Crystals that contain aluminium: bulk modulus, minimum optical phonon frequency and shear modulus

I calculated the bulk modulus, minimum optical phonon frequency and shear modulus of 14 crystals that contain aluminium with PET-OMat-S in UPET, and the table below lists the results. The mean atomic mass is fixed by the formula, so it is not part of the calculated results.

```
crystal         structure  mean atomic mass (u)  bulk modulus (GPa)  min. optical phonon at Γ (cm⁻¹)  shear modulus (GPa)
Al2BSbAs2            P3m1                    56               65.53                               56                 32.2
AlIn5P6              P3m1                    66               61.46                               35                 32.9
Al9Pt2             P2_1/c                    58              109.65                              -27                 46.0
BaZrAl6            P4/mmm                    49               59.62                             -106                 39.2
AlNiCu       half-Heusler                    50              114.46                              201                 11.2
Al2GaIn2Sb5          Imm2                    96               42.40                               38                 22.9
Sc5Al3N8               Pm                    26              207.25                              146                142.0
TaAl2Co            P4/mmm                    73              157.00                              110                 78.1
MnAl2W             P4/mmm                    73              137.01                              137                 72.2
TiNbAl2Ni4           R-3m                    54              172.43                               82                 53.2
Ta2AlIr              Pmmm                   145              204.99                               74                 85.4
ScAl5N6             P-4m2                    22              178.30                              127                 95.4
Ba2TaAlSe6         P4/mmm                    96               56.76                              -66                 30.4
ScAlIn2As4           P3m1                    75               52.62                               30                 18.9
```

Where the bulk modulus is higher, the shear modulus is usually higher too. The rule is not strict. Compare AlNiCu and BaZrAl6. The bulk modulus of AlNiCu is higher (114.46 GPa against 59.62 GPa), and still its shear modulus is lower (11.2 GPa against 39.2 GPa). I get the lowest bulk modulus for Al2GaIn2Sb5 (42.40 GPa) and the highest bulk modulus for Sc5Al3N8 (207.25 GPa). Averaged over the 3 crystals that contain indium, the bulk modulus is 52.16 GPa. For the rest it is 133.00 GPa. For Sc5Al3N8 and Ta2AlIr the bulk modulus is almost the same (207.25 GPa, 204.99 GPa). The shear modulus is not: 142.0 GPa for Sc5Al3N8, 85.4 GPa for Ta2AlIr. A note on the phonon frequencies: I list imaginary frequencies as negative numbers. Where one appears, the structure is not stable in this form.